## Crystals that contain iron: maximum atomic spin moment, density and volume per atom

Maximum atomic spin moment, density and volume per atom were calculated for 7 crystals that contain iron with PBEsol in Quantum ESPRESSO 7.5 and are collected below. The mean atomic mass needs no calculation and is given from the formula.

| crystal | max. spin moment of an atom (μB) | density (g/cm³) | volume per atom (Å³) | mean atomic mass (u) |
|---|---|---|---|---|
| AlFe2O4 (spinel) | 3.650 | 4.80 | 10.02 | 29 |
| Fe5CoNi2B8 (Pm) | 1.013 | 7.34 | 7.67 | 34 |
| AlGaFe4O8 (F-43m) | 3.643 | 5.21 | 10.21 | 32 |
| Sc2FeSO3 (P-6m2) | 3.110 | 3.76 | 14.25 | 32 |
| Fe2NiPt (Pmm2) | 2.711 | 12.45 | 12.18 | 91 |
| Fe4Ni3 (I4mm) | 2.592 | 8.75 | 10.83 | 57 |
| Fe2CoPd (P4/mmm) | 2.827 | 9.49 | 12.12 | 69 |

Of all entries, AlFe2O4 has the largest maximum atomic spin moment and Fe5CoNi2B8 the smallest (3.650 μB and 1.013 μB). Crystals with a larger maximum atomic spin moment mostly have a lower mean atomic mass.

Exception: Fe2NiPt has the larger maximum atomic spin moment (2.711 μB vs 1.013 μB for Fe5CoNi2B8), but its mean atomic mass is higher (91 u vs 34 u). The 3 crystals that contain nickel average 2.105 μB in maximum atomic spin moment. The others average 3.308 μB.